### Calculated maximum atomic spin moment and gap between filled and empty levels for point defects in crystals that contain chlorine

We look at 6 point defects in crystals that contain chlorine. Their maximum atomic spin moment and gap between filled and empty levels were calculated with PBEsol. The code was FLEUR.

```
crystal	crystal structure	defect	max. spin moment of an atom (μB)	gap between filled and empty levels (eV)
Ca2NCl	R-3m	Ge-doped, cell of 28 atoms	0.310	0.0
KNa4Cl5	Immm	H interstitial, cell of 31 atoms	0.443	1.9
Na2HCl	R-3m	Te-doped, −0.8% biaxial strain in the (0001) plane, cell of 28 atoms	0.470	0.0
Sr2NCl	R-3m	C-doped, +1% biaxial strain in the (0001) plane, cell of 28 atoms	0.525	0.2
AlCl3	–	16.7% Se, sheet	0.568	0.6
LiCl	R-3m	12.5% S, +1% biaxial strain in the (111) plane	0.620	0.0
```

The largest maximum atomic spin moment in the table belongs to LiCl with 12.5% S. The smallest belongs to Ge-doped Ca2NCl. Sorting by gap between filled and empty levels gives no clear order in maximum atomic spin moment. The two look unrelated in this set.